Here we have calculated the change in volume per atom, distance to the site's neighbours and maximum gap near the Fermi level for 13 point defects in crystals that contain lead, using PBEsol as the method and VASP 6.6.1 as the program, and collected the results in a table.

| crystal | crystal structure | defect | change in volume (%) | mean distance to neighbours (Å) | max. gap near the Fermi level (eV) |
|---|---|---|---|---|---|
| Pb6Te5Se | P-3m1 | Na-doped, cell of 36 atoms | −0.99 | 3.16 | 0.676 |
| RbPb2I5 | I4/mcm | 5% Se | −0.30 | 3.11 | 1.680 |
| Pb2TeS | R-3m | P-doped, cell of 28 atoms | −2.37 | 2.92 | 0.371 |
| PbCl2 | Pnma | In-doped, cell of 24 atoms | −0.80 | 2.88 | 1.698 |
| MgPb2SeS2 | P-3m1 | 12.5% As, +3% biaxial strain in the (0001) plane | 0.19 | 2.88 | 0.407 |
| CdPbSe2 | P6_3mc | Sn-doped, cell of 32 atoms | −0.33 | 2.77 | 0.865 |
| MgPbSeS | P-6m2 | 25% Al, +1.6% biaxial strain in the (0001) plane | 1.56 | 2.73 | 0.300 |
| Pb2SeS | C2/m | 12.5% Al | −4.21 | 2.61 | 0.335 |
| HfTiPb2O6 | R3m | 12.5% Ag | −2.59 | 2.50 | 2.178 |
| Pb2SO5 | C2/m | 25% In | −1.79 | 2.44 | 0.969 |
| ZrTiPb2O6 | Amm2 | 16.7% N | 1.79 | 2.13 | 1.815 |
| LiPb2BiO6 | R3 | Hf-doped, cell of 30 atoms | −1.50 | 2.09 | 1.006 |
| Ba2TiPbO6 | P4mm | V-doped, cell of 40 atoms | 0.90 | 1.84 | 0.618 |

If we sort the table by change in volume per atom, ZrTiPb2O6 with 16.7% N comes out on top with 1.79 %, and Pb2SeS with 12.5% Al sits at the bottom with −4.21 %. Sorting the table by change in volume per atom leaves the values of distance to the site's neighbours in no recognisable order, so the two appear unrelated in this set.